Formation energy and shear modulus in crystals of space group Ima2

None of the numbers in this table were measured. They are the formation energy and shear modulus of 7 crystals of space group Ima2, computed with MACE-MPA-0 in MACE 0.3.16. The mean atomic mass in the table is not a result of the calculations. It follows directly from the chemical formula.

| crystal | formation energy (eV/atom) | mean atomic mass (u) | shear modulus (GPa) |
|---|---|---|---|
| FeNiB | −0.2494 | 42 | 119 |
| TiTaSi | −0.6220 | 86 | 94 |
| Ta2NbC3 | −0.0899 | 82 | 57 |
| CoPdB | −0.0750 | 59 | 54 |
| MgZn2HgSe2S2 | −0.7248 | 72 | 20 |
| Ba2ZnBiAs | −0.8142 | 125 | 15 |
| BaSrI2O | −2.3204 | 99 | 9 |

The highest shear modulus belongs to FeNiB (119 GPa), while BaSrI2O has the lowest (9 GPa). There is a general tendency in the table for a higher shear modulus to go along with a higher formation energy. One exception is FeNiB. Its shear modulus of 119 GPa is higher than the 54 GPa of CoPdB, but its formation energy, at −0.2494 eV/atom, is lower than that of CoPdB, at −0.0750 eV/atom.